This table covers 9 films that contain aluminium. Their ionisation energy, electron affinity and band gap come from PBE0@PBE calculations run in GPAW. Before these calculations, all structures had been relaxed with PBE.

| crystal | crystal structure | film | ionisation energy (eV) | electron affinity (eV) | band gap (eV) |
|---|---|---|---|---|---|
| GaAlP2(11-20) | P3m1 | 3.9 Å | 6.740 | 3.1 | 3.593 |
| GaAlSb2(11-20) | P3m1 | 4.4 Å | 5.899 | 3.2 | 2.688 |
| Al2Ga2InAs5(010) | Cm | 6.2 Å | 5.897 | 4.2 | 1.692 |
| AlGaO3(0001) | R-3 | 4.5 Å | 7.554 | 2.4 | 5.156 |
| AlN(110) | zinc blende | 10.9 Å | 6.913 | 2.4 | 4.505 |
| AlB2N3(100) | I-4m2 | 5.4 Å | 7.177 | 2.8 | 4.381 |
| Al2SbP(11-20) | R3m | 8.3 Å | 5.801 | 3.6 | 2.161 |
| Al2Ga3As5(100) | Imm2 | 8.1 Å | 5.863 | 3.5 | 2.411 |
| AlGaIn2N4(11-20) | P3m1 | 8.4 Å | 6.487 | 4.0 | 2.462 |

As the electron affinity increases, the band gap mostly decreases. The tendency fails for AlGaIn2N4(11-20) and Al2SbP(11-20). Although AlGaIn2N4(11-20) has the larger electron affinity, 4.0 eV against 3.6 eV, its band gap of 2.462 eV is larger than the 2.161 eV of Al2SbP(11-20).